Each of the 6 indium-doped crystals that contain fluorine in the table was calculated with PBEsol in GPAW 26.7.0, and the columns give the gap between filled and empty levels, change in volume per atom and substitution energy that came out.

| crystal | crystal structure | defect | gap between filled and empty levels (eV) | change in volume (%) | substitution energy (eV) |
|---|---|---|---|---|---|
| Cd2HgF6 | P-3m1 | In-doped, cell of 36 atoms | 0.0 | 0.64 | −1.00 |
| KGaF4 | I-4m2 | In-doped, cell of 30 atoms | 4.6 | 1.43 | 0.72 |
| SnF2 | P4_12_12 | In-doped, cell of 24 atoms | 0.4 | −1.51 | 1.10 |
| CsCdF3 | cubic perovskite | In-doped, cell of 35 atoms | 0.0 | 1.16 | 0.28 |
| YF3 | ReO3 type | In-doped, cell of 32 atoms | 6.0 | −1.55 | 6.50 |
| PbF2 | Pnma | In-doped, cell of 24 atoms | 0.3 | −1.04 | 1.24 |

Crystals with a higher substitution energy tend to have a larger gap between filled and empty levels as well, though this is not a strict rule. The tendency does not hold for In-doped PbF2 and In-doped KGaF4. The substitution energy of In-doped PbF2 is higher, 1.24 eV compared with 0.72 eV, but its gap between filled and empty levels, 0.3 eV, is smaller than that of In-doped KGaF4, 4.6 eV. All defects here carry no charge. Their energies are given for atoms exchanged with the pure elements.